Density, effective electron mass and minimum direct gap in crystals that contain iodine

The density, effective electron mass and minimum direct gap of 14 crystals that contain iodine follow. They were calculated with VASP 6.6.1, using r2SCAN+rVV10.

| crystal | structure | density (g/cm³) | electron mass (mₑ) | minimum direct gap (eV) |
|---|---|---|---|---|
| NaCuI2 | R-3m | 5.2 | 0.40 | 2.0 |
| BiIO | Pnma | 7.7 | 0.47 | 2.4 |
| CdHgI4 | P-4m2 | 5.6 | 0.26 | 1.9 |
| YPbPI2 | P-6m2 | 4.5 | 1.09 | 1.1 |
| HgI | I4/mmm | 7.7 | 0.20 | 2.1 |
| ZrTiI2N2 | Pmm2 | 5.2 | 0.43 | 0.8 |
| La2GeI2 | R-3m | 5.3 | 0.45 | 0.6 |
| BiSI | Pnma | 6.6 | 0.35 | 2.1 |
| Cs2PtI6 | Fm-3m | 5.5 | 0.34 | 0.6 |
| BiSeI | Pnma | 6.9 | 0.30 | 1.8 |
| BiIO | P4/nmm | 7.9 | 0.30 | 2.2 |
| ZrIN | R-3m | 6.1 | 0.84 | 2.1 |
| LiAlI4 | P-4m2 | 4.4 | 0.21 | 0.4 |
| BiI3 | P-31m | 5.7 | 0.39 | 2.6 |

Of all entries, YPbPI2 has the largest effective electron mass: 1.09 mₑ. At the other end is HgI, with 0.20 mₑ. There is no clear link between the density and the effective electron mass in these data.